# Calculated volume per atom and density of states near the Fermi level of crystals that contain tantalum

The volume per atom and density of states near the Fermi level given here for 16 crystals that contain tantalum come from vdW-DF calculations in SIESTA 5.4.2.

```
crystal                    volume per atom (Å³)  DOS within 0.2 eV of the Fermi level (states/eV per atom)
TaN (NiAs type)                          11.093                                                       0.17
TaN (WC type)                            11.204                                                       0.03
ZrTa3C4 (R-3m)                           11.907                                                       0.30
TaZnO3 (cubic perovskite)                12.922                                                       0.39
MgTaO3 (cubic perovskite)                13.010                                                       0.32
TaCdO3 (cubic perovskite)                13.286                                                       0.42
TaHgO3 (cubic perovskite)                13.383                                                       0.35
TaWO5 (Amm2)                             14.089                                                       0.46
TaVW2 (Pmmm)                             16.402                                                       0.97
TaRuW2 (F-43m)                           16.496                                                       0.83
TaW2Mo (F-43m)                           16.875                                                       0.45
TiTaW2 (Pmmm)                            17.051                                                       1.31
TaNb (P2_1/m)                            18.698                                                       1.46
ScTa5 (P-62m)                            19.609                                                       1.30
Ta2S5 (Cmmm)                             25.806                                                       0.62
Ta2Se5 (Cmmm)                            30.539                                                       0.70
```

As a rule, the volume per atom is larger where the density of states near the Fermi level is higher. The tendency fails for TiTaW2 compared with Ta2Se5: density of states near the Fermi level 1.31 states/eV per atom against 0.70 states/eV per atom, yet volume per atom 17.051 Å³ against 30.539 Å³, so its volume per atom is smaller despite its higher density of states near the Fermi level. Of these crystals, Ta2Se5 has the largest volume per atom, at 30.539 Å³, and TaN (NiAs type) the smallest volume per atom, at 11.093 Å³.